Results for crystals that contain aluminium: formation energy, mean nearest-neighbour distance and density

Here the calculated formation energy, mean nearest-neighbour distance and density are shown for 14 crystals that contain aluminium. The values come from SevenNet-l3i5 calculations carried out in SevenNet. The mean atomic mass in the table is not a result of the calculations. It follows directly from the chemical formula.

```
crystal,mean atomic mass (u),formation energy (eV/atom),mean nearest-neighbour distance (Å),density (g/cm³)
Al4PN3 (Pm),22.62,-1.020,1.96,3.0
Na2AlGaO4 (P-3m1),25.84,-1.860,2.03,3.6
YScAl2N4 (Cmmm),30.48,-1.219,2.20,4.5
ScAl2In2N5 (R3m),39.86,-0.766,2.01,4.9
Al3As2P (Cmc2_1),43.63,-0.546,2.41,3.2
La2AlGaO6 (R-3),47.05,-2.990,2.04,6.7
Al6CoCu4Ru (P2/m),48.01,-0.278,2.49,5.8
AlGaIn3P3N2 (Cm),56.21,-0.209,2.17,4.9
Al2GaInSbP3 (P1),56.65,-0.362,2.44,3.9
Al5CuWMo (P4/mmm),59.78,-0.192,2.68,6.7
AlW3MoS8 (R3m),71.61,-0.747,2.34,6.6
AlCu2Ir (Cmmm),86.57,-0.179,2.53,10.7
Hf4AlGeC2 (P-6m2),104.70,-0.811,2.44,10.5
Hf8AlGa3 (P422),138.67,-0.382,2.79,11.5
```

In this table, a higher mean atomic mass mostly goes along with a larger mean nearest-neighbour distance. This does not hold for AlW3MoS8 and Al6CoCu4Ru. Although AlW3MoS8 has the higher mean atomic mass of the two (71.61 u against 48.01 u), its mean nearest-neighbour distance is smaller, at 2.34 Å against 2.49 Å. Likewise, AlGaIn3P3N2 has a higher mean atomic mass than Al3As2P (56.21 u and 43.63 u), while its mean nearest-neighbour distance is smaller than that of Al3As2P (2.17 Å and 2.41 Å). The mean nearest-neighbour distance ranges from 1.96 Å for Al4PN3 to 2.79 Å for Hf8AlGa3. Whether each of these crystals can be made is not something these calculations show, and some exist only on paper.